Crystals of the CsCl type: product of resistivity and mean free path and density of states near the Fermi level

This table contains product of resistivity and mean free path and density of states near the Fermi level of 14 crystals of the CsCl type. The values come from PBE calculations run in FLEUR. All structures were first relaxed with PBEsol and then used as input.

| crystal | resistivity × mean free path (×10⁻¹⁶ Ω m²) | DOS within 0.2 eV of the Fermi level (states/eV per atom) |
|---|---|---|
| NbV | 3.597 | 1.79 |
| MgAu | 8.754 | 0.27 |
| CdAg | 8.865 | 0.25 |
| MgAg | 9.100 | 0.28 |
| LuMg | 10.153 | 1.10 |
| ScAg | 10.257 | 0.84 |
| CaHg | 10.574 | 0.56 |
| YMg | 11.081 | 1.26 |
| YCu | 11.157 | 0.57 |
| CaTl | 11.713 | 0.49 |
| InRh | 12.069 | 0.56 |
| GaCo | 13.971 | 0.58 |
| TiRu | 14.366 | 0.26 |
| AlRh | 16.960 | 0.26 |

Density of states near the Fermi level and product of resistivity and mean free path show no consistent connection in these data. NbV has the highest density of states near the Fermi level, at 1.79 states/eV per atom. CdAg has the lowest, at 0.25 states/eV per atom.